The table below lists the outward shift of the neighbours and maximum shift of a host atom of 11 point defects in crystals that contain phosphorus, calculated with LDA in GPAW.

| crystal | crystal structure | defect | mean outward shift of neighbours (Å) | max. shift of a host atom (Å) |
|---|---|---|---|---|
| Al2PN | R3m | Al vacancy (4-fold site), cell of 27 atoms | 0.185 | 0.732 |
| CdSiP2 | P3m1 | Cd-on-P antisite (next to 1 Cd and 3 Si), cell of 36 atoms | 0.184 | 0.363 |
| TaWMo3P5 | P3m1 | Mo-on-P antisite (site 4 of 5), cell of 30 atoms | 0.134 | 0.353 |
| Ba2PCl | R-3m | P-on-Cl antisite, cell of 28 atoms | -0.070 | 0.071 |
| GaAlP2 | Cm | Ga vacancy (site 2 of 2), cell of 31 atoms | -0.092 | 0.178 |
| InP | zinc blende | P-on-In antisite, cell of 32 atoms | -0.109 | 0.109 |
| Al2GaP3 | P3m1 | P vacancy (next to 1 Al and 3 Ga), cell of 23 atoms | -0.161 | 0.340 |
| AlP | zinc blende | P vacancy, cell of 31 atoms | -0.174 | 0.174 |
| K3P | P6_3/mmc | K vacancy (9-fold site), cell of 23 atoms | -0.279 | 0.479 |
| Al6As5P | P3m1 | As vacancy (site 1 of 5), cell of 35 atoms | -0.301 | 0.450 |
| In2AsP | P-4m2 | As vacancy, cell of 31 atoms | -0.357 | 0.477 |

The largest maximum shift of a host atom in the set belongs to the Al vacancy in Al2PN (0.732 Å), and the smallest belongs to the P-on-Cl antisite in Ba2PCl (0.071 Å). Within this table there is no discernible connection between the outward shift of the neighbours and the maximum shift of a host atom. A near match in outward shift of the neighbours (0.185 Å for the Al vacancy in Al2PN, 0.184 Å for the Cd-on-P antisite in CdSiP2) does not carry over to the maximum shift of a host atom, which is 0.732 Å for the Al vacancy in Al2PN and 0.363 Å for the Cd-on-P antisite in CdSiP2.